All 12 films with (11-20) faces in the table were run with LDA in SIESTA, and the columns give electron affinity and ionisation energy. All calculations start from structures already relaxed with PBEsol.

```
crystal            crystal structure             film  electron affinity (eV)  ionisation energy (eV)
SiGe(11-20)                 wurtzite  3.9 Å, H-capped                    2.68                    5.64
Si3Sn(11-20)                    P3m1  4.0 Å, H-capped                    2.90                    5.58
Li4CuAuSb2(11-20)                R3m            9.0 Å                    3.29                    3.43
Pb5SeS4(11-20)                  R-3m            8.4 Å                    3.57                    4.69
Al2GaAs2P(11-20)                P3m1            4.0 Å                    3.82                    5.70
GeSn(11-20)                     R-3m  6.5 Å, H-capped                    3.90                    4.75
Al2O3(11-20)                     R-3            4.8 Å                    4.01                    7.42
LiNbS2(11-20)               P6_3/mmc            8.3 Å                    4.19                    4.22
Ge3TeSeS(11-20)                 P3m1            7.9 Å                    4.22                    4.94
Ga3In2Sb5(11-20)                 R3m            6.7 Å                    4.65                    4.70
Si5Pb(11-20)                    P3m1            8.0 Å                    4.83                    4.87
CrAgS2(11-20)                    R3m            6.9 Å                    4.87                    4.91
```

The largest electron affinity in the table belongs to CrAgS2(11-20) at 4.87 eV, and the smallest to SiGe(11-20) at 2.68 eV. There's no obvious connection between electron affinity and ionisation energy in these numbers.